Results for crystals of space group Pmmm: mean nearest-neighbour distance and density

Using the chgnet package with CHGNet 0.3.0, I calculated the mean nearest-neighbour distance and density of 19 crystals of space group Pmmm, as listed below.

| crystal | mean nearest-neighbour distance (Å) | density (g/cm³) |
|---|---|---|
| FeCuPt2 | 2.664 | 15.131 |
| Ta5NbC6 | 2.230 | 13.108 |
| Fe2Co3Ni2Pt | 2.486 | 10.725 |
| Fe2Co3Ni3 | 2.471 | 8.797 |
| MnCoNi2 | 2.458 | 8.674 |
| In6Ni5Ag | 2.631 | 8.226 |
| TaNbO4 | 2.027 | 7.691 |
| HfTiO4 | 2.011 | 6.859 |
| Ba2CeCu3O7 | 2.123 | 6.554 |
| MnCdTe2 | 2.961 | 6.475 |
| Ba2LaCu3O7 | 2.126 | 6.428 |
| SrCaZrPtO6 | 2.191 | 6.214 |
| BaSrZrTiO6 | 2.188 | 5.507 |
| Si3SnO8 | 1.815 | 5.010 |
| SrCaZrMnO6 | 2.120 | 4.770 |
| Mg2Cd2TeS3 | 2.714 | 4.750 |
| SrCaZrVO6 | 2.141 | 4.628 |
| TiVO4 | 1.963 | 4.284 |
| Rb3NaH4 | 2.704 | 2.502 |

The mean nearest-neighbour distance ranged from 1.815 Å for Si3SnO8 up to 2.961 Å for MnCdTe2. I could not see any clear link between the density and the mean nearest-neighbour distance in these results.